Point defects in crystals that contain tungsten: calculated change in volume per atom, distance to the site's neighbours and substitution energy

In the table below are the change in volume per atom, distance to the site's neighbours and substitution energy of 9 point defects in crystals that contain tungsten. These values were not taken from elsewhere but calculated by us with PET-MAD-S 1.6+D3(BJ) in UPET 0.3.1.

```
crystal,crystal structure,defect,change in volume (%),mean distance to neighbours (Å),substitution energy (eV)
WTeSe,Cm,"Nb-doped, cell of 24 atoms",0.37,2.7241,-1.45
W3MoTe8,Pmm2,"Br-doped, cell of 24 atoms",-0.92,2.5730,0.03
W4TeSe6S,P3m1,"Br-doped, cell of 48 atoms",-0.48,2.5631,-0.14
W2Se3S,P3m1,"As-doped, cell of 24 atoms",0.43,2.5395,1.62
WS2,P6_3/mmc,"Cl-doped, +2% biaxial strain in the (0001) plane, cell of 24 atoms",0.34,2.5008,0.70
W3SeS5,Cm,"Ta-doped, cell of 27 atoms",0.71,2.4625,-1.10
WMoTeS3,P3m1,"P-doped, cell of 24 atoms",-0.36,2.4357,1.38
WMoSe2S2,P3m1,"N-doped, cell of 24 atoms",-1.10,2.0245,1.54
WSe2,P6_3/mmc,"C-doped, cell of 24 atoms",-0.82,2.0053,2.87
```

In most cases, the crystals whose distance to the site's neighbours is larger are those whose substitution energy is lower. The comparison between Br-doped W3MoTe8 and Ta-doped W3SeS5 runs the other way. Although the distance to the site's neighbours of Br-doped W3MoTe8 is larger, at 2.5730 Å against 2.4625 Å, its substitution energy is higher, at 0.03 eV against -1.10 eV. Of all the entries, C-doped WSe2 shows the highest substitution energy, namely 2.87 eV, and Nb-doped WTeSe the lowest, namely -1.45 eV.

All defects considered here are neutral, with energies given for atoms exchanged with the pure elements.